The table below lists the net spin moment per atom and band gap on the k-point mesh of 15 crystals that contain manganese, as calculated with PBE+U in VASP. Gaps under 0.1 eV are given as zero.

```
crystal       structure  net moment per atom (μB)  gap on the k-point mesh (eV)
SrMgMnF6          P-31c                      0.56                          4.15
V2MnPb3O9          Cmcm                      0.33                          1.80
LiMn2O2F3          Cmcm                      0.00                          1.58
MnTl2NiF7          Imma                      0.18                          1.44
LiMnSiO4     P2_12_12_1                      0.57                          1.11
MnCoSbO6         P4_2nm                      0.78                          0.75
RbK5Mn2O7            Pc                      0.40                          0.74
MnPdPt2O6          Cmmm                      0.00                          0.61
MnCoPt2O6          Cmmm                      0.00                          0.23
MnRuPb2O6          I4/m                      0.15                          0.00
Ba2MnIrO6        I4/mmm                      0.00                          0.00
Mn7TlO12           Im-3                      1.33                          0.00
La4Mn2NiO10      I4/mmm                      0.59                          0.00
Sr4Mn3MoO12      P4/mmm                      0.55                          0.00
Mn3PbO7          P2_1/m                      0.82                          0.00
```

For this set, the band gap on the k-point mesh and the net spin moment per atom appear to be unrelated. A mean band gap on the k-point mesh of 2.39 eV is found for the 3 crystals that contain fluorine, compared with 0.44 eV for the rest.